**Computed longitudinal speed of sound and lattice parameter a of selected crystals with the rutile structure**

We report calculated longitudinal speed of sound and lattice parameter a for 6 crystals with the rutile structure. Calculations used CHGNet 0.3.0 in the chgnet package.

```
crystal,longitudinal speed of sound (km/s),a (Å)
GeO2,7.300,4.4848
FeF2,4.749,4.7816
SiO2,9.902,4.2282
MnF2,4.957,4.9648
SnO2,5.779,4.8348
TiO2,8.777,4.6500
```

The lattice parameter a of MnF2, 4.9648 Å, is the maximum of the set. The minimum, 4.2282 Å, belongs to SiO2. The data show a general trend of longitudinal speed of sound falling with increasing lattice parameter a. Compared with FeF2, MnF2 has a larger lattice parameter a (4.9648 Å against 4.7816 Å), while its longitudinal speed of sound is higher (4.957 km/s against 4.749 km/s). The lattice parameter a increases steadily in the series SiO2 4.2282 Å, GeO2 4.4848 Å, SnO2 4.8348 Å.